## Calculated transverse speed of sound and minimum optical phonon frequency for crystals that contain sulfur

We calculated transverse speed of sound and minimum optical phonon frequency for 16 crystals that contain sulfur with Stillinger-Weber in LAMMPS, and the results are collected in the table below. Unlike the other columns, mean atomic mass follows from the chemical formula alone.

```
crystal	mean atomic mass (u)	transverse speed of sound (km/s)	min. optical phonon at Γ (cm⁻¹)
Zn5SeS4 (Cm)	53	2.6	95.52
Zn5TeS4 (I-4m2)	58	2.4	52.02
Zn6Te2SeS3 (Pmm2)	69	2.5	43.31
Zn2CdHgS4 (Cm)	72	2.5	74.59
ZnCd5SeS5 (P2)	72	2.8	100.38
Zn5TeSe3S (Imm2)	72	2.5	56.62
Zn3TeSeS (Imm2)	72	2.6	88.57
Zn6Te3SeS2 (P31m)	77	2.6	80.96
Cd6TeS5 (C2)	80	2.7	91.05
Zn6Te4SeS (P3)	84	2.4	72.79
Cd3Hg2SeS4 (I-4m2)	95	2.3	49.25
Zn2Hg2Se3S (Pm)	100	2.0	55.24
Cd5HgTe5S (Cm)	119	1.8	45.07
Hg5SeS4 (Imm2)	121	1.7	43.27
Hg2SeS (P-4m2)	128	1.6	69.80
Hg5Se4S (R3m)	135	1.6	26.48
```

Sorting by minimum optical phonon frequency mostly sorts by transverse speed of sound as well: crystals with a higher minimum optical phonon frequency generally show a higher transverse speed of sound. Hg2SeS and Zn6Te2SeS3 are a case where it does not hold. Hg2SeS has 69.80 cm⁻¹ for minimum optical phonon frequency and Zn6Te2SeS3 has 43.31 cm⁻¹, yet the transverse speed of sound of Hg2SeS is lower, at 1.6 km/s against 2.5 km/s. Averaged over the 7 crystals that contain mercury, the minimum optical phonon frequency is 51.96 cm⁻¹. The others average 75.69 cm⁻¹. These results say nothing about whether each crystal can be made. A few of them exist only on paper.